### Lattice parameter a and band gap across crystals of space group Fmm2 that contain selenium

We calculated the lattice parameter a and band gap of 7 crystals of space group Fmm2 that contain selenium with LDA, using CP2K 2026.2, and collect the values below.

| crystal | a (Å) | band gap (eV) |
|---|---|---|
| Na4Mg2SeS3 | 8.77 | 2.43 |
| Mg2Zn2Te3Se | 8.57 | 1.43 |
| MgCu2SiSe2S2 | 7.76 | 1.15 |
| GaCd2AgSe2S2 | 8.20 | 0.52 |
| Al4P2TeSe | 6.19 | 0.00 |
| In4Te2SeS | 6.86 | 0.00 |
| Zn8SeS7 | 6.87 | 0.00 |

Crystals with a larger band gap mostly have a larger lattice parameter a as well. MgCu2SiSe2S2 and GaCd2AgSe2S2 go against this tendency. MgCu2SiSe2S2 has the larger band gap (1.15 eV against 0.52 eV), yet its lattice parameter a, 7.76 Å, is smaller than that of GaCd2AgSe2S2, 8.20 Å.